Calculated band gap and mean nearest-neighbour distance of crystals that contain phosphorus

For 8 crystals that contain phosphorus, the band gap and mean nearest-neighbour distance were calculated with PBEsol, using SIESTA 5.4.2, and the results are collected in the following table.

```
crystal             band gap (eV)  mean nearest-neighbour distance (Å)
GaInP2 (Pm)                  0.85                               2.4270
AlGa2InAsP3 (Imm2)           0.81                               2.4121
TiCdAsP (R3m)                0.63                               2.3941
Ga4SbP3 (P-43m)              0.39                               2.4276
LaCoPS (P4/nmm)              0.00                               2.5377
Mg2Ni3P (R-3m)               0.00                               2.4106
Al2B4P3N3 (Cm)               0.00                               1.6568
AuAsPI (Pmm2)                0.00                               2.5725
```

No clear relation between the band gap and the mean nearest-neighbour distance is evident in this table.